GPAW 26.7.0 calculations at the PBE level gave the density, effective hole mass and volume per atom of the 14 crystals of space group C2/m that contain oxygen listed here. Mean atomic masses are taken from the formula and were not calculated.

| crystal | mean atomic mass (u) | density (g/cm³) | hole mass (mₑ) | volume per atom (Å³) |
|---|---|---|---|---|
| Si3GeO8 | 23.7 | 4.6 | 1.31 | 8.53 |
| ZrSi3O8 | 25.3 | 4.5 | 1.62 | 9.24 |
| SiGe3O8 | 31.2 | 5.5 | 1.35 | 9.34 |
| TiGe3O8 | 32.8 | 5.4 | 1.54 | 10.02 |
| Mg4SiSnO8 | 26.6 | 4.0 | 3.59 | 10.95 |
| HfTi3O8 | 37.5 | 5.5 | 2.85 | 11.23 |
| Zn2P2O7 | 27.7 | 4.1 | 1.42 | 11.27 |
| HgSiO3 | 55.3 | 7.5 | 1.41 | 12.22 |
| Mg2As2O7 | 28.2 | 3.8 | 1.37 | 12.36 |
| HfSn3O8 | 55.2 | 7.3 | 1.62 | 12.61 |
| V2Zn2O7 | 31.3 | 4.0 | 1.89 | 13.05 |
| V2Cd2O7 | 39.9 | 4.5 | 2.06 | 14.61 |
| NaZr2BiO6 | 51.0 | 4.9 | 1.72 | 17.15 |
| Ta2O5 | 63.1 | 5.6 | 1.30 | 18.56 |

Where the density is higher, the mean atomic mass is mostly higher as well. Si3GeO8 runs against this: its density is higher than that of V2Zn2O7 (4.6 g/cm³ against 4.0 g/cm³), but its mean atomic mass is lower (23.7 u against 31.3 u). V2Zn2O7 has heavier atoms than Si3GeO8 but is still less dense. The cause is the larger room each atom of V2Zn2O7 takes up, 13.05 Å³ compared with 8.53 Å³.

Because PBE usually overestimates volumes slightly, the resulting densities are slightly too low.